### Crystals of space group Imm2: volume per atom and minimum direct gap

The volume per atom and minimum direct gap shown here were obtained from PBE+D3(BJ) calculations in VASP for 8 crystals of space group Imm2.

| crystal | volume per atom (Å³) | minimum direct gap (eV) |
|---|---|---|
| WMo3S8 | 17.30 | 1.497 |
| NbReMo2S8 | 17.44 | 1.494 |
| Cd3Pb5O8 | 19.05 | 1.418 |
| Mo2SeS3 | 17.89 | 1.228 |
| W3MoSe2S6 | 18.03 | 1.186 |
| WMoTe2Se2 | 22.07 | 0.915 |
| WMoTeSe3 | 20.93 | 0.864 |
| In2Se3 | 28.81 | 0.237 |

When the crystals were compared, those with a larger volume per atom mostly had a smaller minimum direct gap. The trend was broken by Cd3Pb5O8 and Mo2SeS3: although the volume per atom of Cd3Pb5O8 (19.05 Å³) was larger than that of Mo2SeS3 (17.89 Å³), its minimum direct gap (1.418 eV) was larger than that of Mo2SeS3 (1.228 eV). For the 4 crystals that contain sulfur, the mean volume per atom came to 17.66 Å³, compared with 22.71 Å³ for all the others.